Below are Poisson's ratio, longitudinal speed of sound and volume per atom for 10 crystals of space group Cmmm. All numbers come from r2SCAN calculations run in the unnamed code.

| crystal | Poisson's ratio | longitudinal speed of sound (km/s) | volume per atom (Å³) |
|---|---|---|---|
| Co2IrSn3 | 0.2743 | 5.0 | 17.733 |
| TaNb | 0.3767 | 4.5 | 18.064 |
| Hf2SiGeO8 | 0.2757 | 7.5 | 10.535 |
| V2ZnAl5 | 0.1886 | 7.9 | 14.390 |
| WMoSi4 | 0.1554 | 7.8 | 13.390 |
| ThMoB4 | 0.1663 | 7.3 | 11.376 |
| Zr3HfN4 | 0.2518 | 7.4 | 11.948 |
| AgMo3 | 0.3692 | 5.3 | 15.998 |
| TaMo | 0.3557 | 4.9 | 16.687 |
| LaSc3N4 | 0.2342 | 8.0 | 13.214 |

The longitudinal speed of sound ranges from 4.5 km/s for TaNb to 8.0 km/s for LaSc3N4. The longitudinal speed of sound mostly runs against the Poisson's ratio here, with some exceptions. Compare Hf2SiGeO8 with ThMoB4. The Poisson's ratio of Hf2SiGeO8 is 0.2757, that of ThMoB4 0.1663, and yet the longitudinal speed of sound of Hf2SiGeO8 (7.5 km/s) is higher than that of ThMoB4 (7.3 km/s). A further exception: LaSc3N4 has the higher Poisson's ratio (0.2342 against 0.1554 for WMoSi4), but its longitudinal speed of sound (8.0 km/s) is higher than the 7.8 km/s of WMoSi4. Co2IrSn3 and Hf2SiGeO8 have nearly the same Poisson's ratio (0.2743 and 0.2757) but clearly different longitudinal speeds of sound: 5.0 km/s and 7.5 km/s.